Included here are 8 point defects in crystals that contain germanium, each with its change in volume per atom and distance to the site's neighbours. The calculations were carried out in UPET 0.3.1 at the PET-OMat-S level.

| crystal | crystal structure | defect | change in volume (%) | mean distance to neighbours (Å) |
|---|---|---|---|---|
| Si7Ge | Cm | 14.3% Mg | 7.6 | 2.657 |
| TiPtGe | half-Heusler | La-doped, cell of 24 atoms | 4.8 | 2.795 |
| CdCu2GeS4 | Pmn2_1 | 6.25% Br | 2.2 | 2.705 |
| SiGe3 | Cm | Sb-doped, cell of 32 atoms | 1.8 | 2.635 |
| Si2Ge3Sn2C | Pm | 25% Sb | 0.8 | 2.353 |
| Si6GeC5 | Pmm2 | 4.17% Ga | 0.6 | 2.016 |
| GeC | zinc blende | N-doped, cell of 32 atoms | -0.4 | 2.026 |
| GeSnTeS | R3m | 25% P | -2.4 | 2.837 |

There is no discernible trend connecting change in volume per atom with distance to the site's neighbours in this set. The 3 crystals that contain carbon have a mean distance to the site's neighbours of 2.132 Å. For the remaining entries the mean is 2.726 Å. Across the set, distance to the site's neighbours ranges from 2.016 Å for Si6GeC5 with 4.17% Ga to 2.837 Å for GeSnTeS with 25% P.